Listed below are the volume per atom, density and formation energy of 8 crystals that contain bismuth. The numbers come from calculations with MACE-MPA-0+D3(BJ) as the method and MACE as the code. The column of mean atomic mass comes from the formula, not from the calculations.

| crystal | volume per atom (Å³) | density (g/cm³) | formation energy (eV/atom) | mean atomic mass (u) |
|---|---|---|---|---|
| YPtBi (half-Heusler) | 24.56 | 11.112 | −1.038 | 164.3 |
| Bi2O3 (Fd-3m) | 17.70 | 8.742 | −1.384 | 93.2 |
| Bi2Te3 (R-3m) | 33.88 | 7.849 | −0.254 | 160.2 |
| LiZr2BiS6 (Pmm2) | 25.51 | 3.845 | −1.126 | 59.1 |
| Bi2Te2Se (R3m) | 32.11 | 7.778 | −0.303 | 150.4 |
| NaZr2BiO6 (P4mm) | 14.75 | 5.745 | −2.709 | 51.0 |
| KTi2BiO6 (I-42m) | 11.73 | 6.226 | −2.606 | 44.0 |
| GaIn2BiO6 (R3) | 12.76 | 7.864 | −1.748 | 60.4 |

Crystals with a larger volume per atom tend to have a higher formation energy as well. LiZr2BiS6 and YPtBi go against this tendency: LiZr2BiS6 has the larger volume per atom (25.51 Å³ against 24.56 Å³), yet its formation energy is lower, −1.126 eV/atom against −1.038 eV/atom. Of all crystals in the table, Bi2Te3 has the highest formation energy, at −0.254 eV/atom, and NaZr2BiO6 the lowest, at −2.709 eV/atom. Splitting the table into the 4 crystals that contain oxygen and the rest gives mean formation energy values of −2.112 eV/atom and −0.680 eV/atom.